Calculated change in volume per atom and distance to the site's neighbours for point defects in crystals that contain niobium

Table of change in volume per atom and distance to the site's neighbours, calculated with SevenNet-l3i5 in SevenNet, covering 12 point defects in crystals that contain niobium.

| crystal | crystal structure | defect | change in volume (%) | mean distance to neighbours (Å) |
|---|---|---|---|---|
| NbPbO3 | cubic perovskite | Ga-doped, cell of 40 atoms | -0.559 | 2.96 |
| Li2TaNbO6 | R3 | Ti-doped, cell of 40 atoms | -0.551 | 2.01 |
| NbCu2 | cubic Laves | Ni-doped, cell of 24 atoms | -0.174 | 2.42 |
| Ti2NbCo9 | Cmmm | 5.56% Ni | 0.122 | 2.58 |
| NbMoN2 | Pmm2 | 6.25% C | 0.203 | 2.19 |
| HfTaNbC3 | P3m1 | Sc-doped, cell of 24 atoms | 0.712 | 2.30 |
| Nb2N | P-31m | F-doped, cell of 27 atoms | 0.796 | 2.28 |
| Ti4NbN5 | Immm | 20% O | 0.971 | 2.22 |
| HfNb2CN2 | P-3m1 | B-doped, cell of 24 atoms | 1.065 | 2.26 |
| Nb2AlMo2C3 | P6_3/mmc | 25% Cd | 1.236 | 3.10 |
| Ti3Nb2CN4 | C2/m | 16.7% Hf | 2.232 | 2.20 |
| TaNb6C7 | R-3m | 16.7% Bi | 9.390 | 2.90 |

Nb2AlMo2C3 with 25% Cd has the largest distance to the site's neighbours, at 3.10 Å. Ti-doped Li2TaNbO6 has the smallest, at 2.01 Å. The change in volume per atom does not follow the distance to the site's neighbours in any obvious way across these crystals.